# Minimum direct gaps across crystals of space group P2_1/m

I ran 13 crystals of space group P2_1/m through GPAW at the r2SCAN level. The table gives their minimum direct gaps. The mean atomic mass follows from the formula alone. The calculations don't give it.

```
crystal  minimum direct gap (eV)  mean atomic mass (u)
Sb2Se3                       0.4                 96.09
In6Se7                       0.2                 95.52
Ag3PbP7                      0.9                 67.97
CdSnO2                       1.3                 65.78
HfSnO4                       3.6                 60.20
YInN2                        1.2                 57.94
Ag3SiP7                      0.7                 51.68
Ge2SnN4                      1.6                 45.71
TaVO5                        2.1                 44.56
HfSi2N4                      2.8                 41.53
NaMoO3F                      3.6                 30.99
NaHS                         4.0                 18.69
NaHO                         3.8                 13.33
```

Crystals with a larger minimum direct gap mostly have a lower mean atomic mass. It's a tendency, not a rule. Compare CdSnO2 with Ag3SiP7. CdSnO2 has a larger minimum direct gap (1.3 eV against 0.7 eV). Its mean atomic mass, though, is higher: 65.78 u against 51.68 u.